Calculated density, mean nearest-neighbour distance, maximum atomic spin moment and band gap for crystals that contain yttrium

This update covers 7 crystals that contain yttrium, with the density, mean nearest-neighbour distance, maximum atomic spin moment and band gap of each calculated with PBEsol in VASP.

```
crystal   structure  density (g/cm³)  mean nearest-neighbour distance (Å)  max. spin moment of an atom (μB)  band gap (eV)
TbYZn4       P6/mmm             7.30                                2.723                             5.795          0.000
ErYAg6         R-3m             9.57                                2.938                             2.485          0.000
YFeNiPt3      P-6m2            13.48                                2.613                             2.619          0.000
GdY2N3        P-3m1             7.19                                2.436                             6.787          0.000
Y2AlNiO6        R-3             5.86                                1.956                             0.740          0.000
Y3CrO6        P-62m             4.15                                2.037                             2.628          0.000
YInFe2O6        R32             6.59                                1.974                             2.438          0.000
```

Where the density is higher, the mean nearest-neighbour distance is usually larger too. The trend does not hold for YFeNiPt3 compared with TbYZn4. With 13.48 g/cm³ against 7.30 g/cm³, YFeNiPt3 has the higher density, but its mean nearest-neighbour distance of 2.613 Å is smaller than that of TbYZn4, which is 2.723 Å. At the top end of the mean nearest-neighbour distance column is ErYAg6 (2.938 Å), and at the bottom end is Y2AlNiO6 (1.956 Å).